Comparing defect formation energy and outward shift of the neighbours among silicon vacancies

Here we look at 9 silicon vacancies. Their defect formation energy and outward shift of the neighbours, as listed below, are results of calculations with PET-MAD-S 1.6, performed in UPET.

```
crystal   crystal structure                                                     defect  defect formation energy (eV)  mean outward shift of neighbours (Å)
TiWSi4                 F222  Si vacancy (next to 9 Si, 3 Ti and 2 W), cell of 35 atoms                           1.3                                -0.036
Si7C                   C2/m                 Si vacancy (site 5 of 7), cell of 31 atoms                           2.8                                -0.534
W4Si7Ge                Amm2                 Si vacancy (site 1 of 5), cell of 23 atoms                           1.7                                -0.035
Si3Sn                  R-3m       Si vacancy (next to 1 Si and 3 Sn), cell of 31 atoms                           1.5                                -0.357
Si5Ge6Sn                 Pm                 Si vacancy (site 2 of 5), cell of 23 atoms                           2.7                                -0.219
ZrSi2                  Cmcm       Si vacancy (next to 2 Si and 6 Zr), cell of 29 atoms                           0.9                                -0.043
TiSi2C3                P3m1                 Si vacancy (site 2 of 4), cell of 47 atoms                           7.3                                 0.291
Si2Ge3C                  Cm                 Si vacancy (next to 1 C), cell of 35 atoms                           2.2                                 0.330
TiSi                   Pnma                               Si vacancy, cell of 31 atoms                           2.3                                -0.023
```

The outward shift of the neighbours does not follow the defect formation energy in any clear way here. Of the crystals in the table, the Si vacancy in Si2Ge3C has the largest outward shift of the neighbours, 0.330 Å, and the Si vacancy in Si7C has the smallest, -0.534 Å.

All defects in this section are neutral. Their energies are given for atoms exchanged with the pure elements.